### Table of formation energies for crystals of space group C2/m that contain gold

The table lists formation energies for 10 crystals of space group C2/m that contain gold, calculated with PBEsol in GPAW 26.7.0. Mean atomic masses come from the chemical formulas, not from the calculations.

| crystal | formation energy (eV/atom) | mean atomic mass (u) |
|---|---|---|
| Au3SnBi2 | 0.0221 | 188 |
| MnAu4 | −0.0220 | 169 |
| AgAu6 | −0.0252 | 184 |
| In2Au3Bi | −0.0504 | 172 |
| Au3Pd2 | −0.0669 | 161 |
| In2AgAu3 | −0.0873 | 155 |
| ZrMnAu | −0.1236 | 114 |
| In2Au3 | −0.1654 | 164 |
| AgAuPd6Sn4 | −0.4523 | 118 |
| RbAuBr3 | −0.9770 | 104 |

Of all entries, Au3SnBi2 reaches the highest formation energy, 0.0221 eV/atom, while RbAuBr3 has the lowest formation energy, −0.9770 eV/atom. Crystals with a higher mean atomic mass tend to have a higher formation energy. The tendency fails for In2Au3 compared with In2AgAu3. Its mean atomic mass is higher (164 u against 155 u), but its formation energy is lower (−0.1654 eV/atom against −0.0873 eV/atom).